## Outward shift of the neighbours and defect formation energy of point defects in crystals that contain nickel

We start with a table of 9 point defects in crystals that contain nickel. Its columns show the outward shift of the neighbours and defect formation energy, each calculated with SevenNet at the SevenNet-l3i5 level.

| crystal | crystal structure | defect | mean outward shift of neighbours (Å) | defect formation energy (eV) |
|---|---|---|---|---|
| CoNiSi4 | R-3m | Co-on-Si antisite (next to 4 Ni), cell of 48 atoms | 0.15 | -0.154 |
| NiSi2 | fluorite | Si vacancy, cell of 23 atoms | 0.04 | -0.138 |
| NiBi | NiAs type | Ni vacancy, cell of 31 atoms | -0.02 | 0.173 |
| MnFeNi6 | Fm-3m | Ni-on-Fe antisite, cell of 32 atoms | 0.00 | 0.241 |
| Al10Ni3Rh2 | P4/mmm | Ni-on-Al antisite (next to 6 Al and 4 Ni), cell of 30 atoms | -0.01 | 0.336 |
| FeNi | P4/mmm | Fe vacancy, −4.5% biaxial strain in the (001) plane, cell of 31 atoms | -0.04 | 0.798 |
| FeCo2NiB4 | Amm2 | B vacancy (next to 2 B, 4 Co and 3 Ni), cell of 23 atoms | 0.00 | 0.859 |
| NiPd | WC type | Ni vacancy, cell of 35 atoms | 0.00 | 0.879 |
| FeNiSi4 | R-3m | Si-on-Ni antisite, cell of 24 atoms | 0.11 | 2.203 |

Sorting the table by outward shift of the neighbours does not put the defect formation energy into any recognisable order. The highest defect formation energy in this table is that of the Si-on-Ni antisite in FeNiSi4, 2.203 eV, while the lowest is that of the Co-on-Si antisite in CoNiSi4, -0.154 eV. Here the defects carry no charge, and atoms are taken from or given to the pure elements.